Table of ionisation energy, minimum direct gap and electron affinity for films that contain selenium

The following table holds calculated values. It gives the ionisation energy, minimum direct gap and electron affinity for 7 films that contain selenium. The calculations used PBEsol in Quantum ESPRESSO.

```
crystal,crystal structure,film,ionisation energy (eV),minimum direct gap (eV),electron affinity (eV)
Mg3Hg2SeS4(11-20),R3m,8.2 Å,5.76,1.539,4.2
MgHg2SeS2(100),I-4m2,6.3 Å,5.42,1.016,4.4
CdPbSeS(11-20),R3m,4.1 Å,5.13,2.152,3.3
TeSe2(10-11),–,"10 Å, Se at the surface",5.00,0.216,4.8
Sb2Te2Se(010),C2/m,8.4 Å,4.72,0.519,4.3
Rb2CaHfSe4(010),C2/m,8.1 Å,4.54,2.180,2.4
LaCuSeO(100),P4/nmm,6.0 Å,3.35,1.034,2.4
```

- The minimum direct gap ranges from 0.216 eV for TeSe2(10-11) to 2.180 eV for Rb2CaHfSe4(010).
- As a rule, a larger electron affinity goes with a smaller minimum direct gap in this table.
- CdPbSeS(11-20) and LaCuSeO(100) go against this tendency. The electron affinity of CdPbSeS(11-20) is larger, at 3.3 eV against 2.4 eV. Yet its minimum direct gap is larger, at 2.152 eV against 1.034 eV.